# Lattice parameter a and minimum optical phonon frequency of crystals of space group Pm-3n

Entries: 6 crystals of space group Pm-3n. For each, lattice parameter a and minimum optical phonon frequency as calculated with PBEsol (Quantum ESPRESSO).

```
crystal  a (Å)  min. optical phonon at Γ (cm⁻¹)
Cr3Si     4.46                           218.68
AlW3      4.95                           126.36
Nb3Sb     5.24                           112.25
V3Sb      4.87                           110.17
Zr3Sn     5.56                            91.45
Ta3Sb     5.24                            88.65
```

Crystals with a larger lattice parameter a mostly have a lower minimum optical phonon frequency. Counterexample: lattice parameter a of AlW3 is larger than that of V3Sb (4.95 Å, 4.87 Å), yet the minimum optical phonon frequency of AlW3 is higher (126.36 cm⁻¹, 110.17 cm⁻¹). Zr3Sn has the largest lattice parameter a in the table, 5.56 Å. Cr3Si has the smallest, 4.46 Å.